Table of effective electron mass, volume per atom, formation energy and density for crystals that contain caesium

The following 7 crystals that contain caesium were calculated with revPBE+D3(BJ) in SIESTA 5.4.2, and the table gives their effective electron mass, volume per atom, formation energy and density.

| crystal | electron mass (mₑ) | volume per atom (Å³) | formation energy (eV/atom) | density (g/cm³) |
|---|---|---|---|---|
| CsKAgSbCl6 (F-43m) | 0.36 | 30.724 | −1.51 | 3.3 |
| CsKCd2Cl6 (Fm-3m) | 0.24 | 29.298 | −1.69 | 3.5 |
| Cs2GePbI6 (P4/m) | 0.17 | 45.148 | −1.42 | 4.8 |
| Cs2SnPbIBr5 (Pmmm) | 0.16 | 41.572 | −1.69 | 4.5 |
| Cs2SnPbI5Br (Pmmm) | 0.12 | 46.774 | −1.56 | 4.6 |
| Cs2SnPbI4Br2 (Pmmm) | 0.11 | 45.447 | −1.59 | 4.6 |
| Cs2SnPbI6 (P4/mmm) | 0.11 | 47.876 | −1.54 | 4.7 |

In general, the volume per atom is smaller where the effective electron mass is larger. The relation is a tendency, not a rule. CsKAgSbCl6 and CsKCd2Cl6 do not follow this tendency. CsKAgSbCl6 has the larger effective electron mass (0.36 mₑ against 0.24 mₑ), but its volume per atom (30.724 Å³) is larger than that of CsKCd2Cl6 (29.298 Å³). Averaged over the 4 crystals that contain tin, the effective electron mass is 0.12 mₑ, against 0.26 mₑ for the remaining crystals.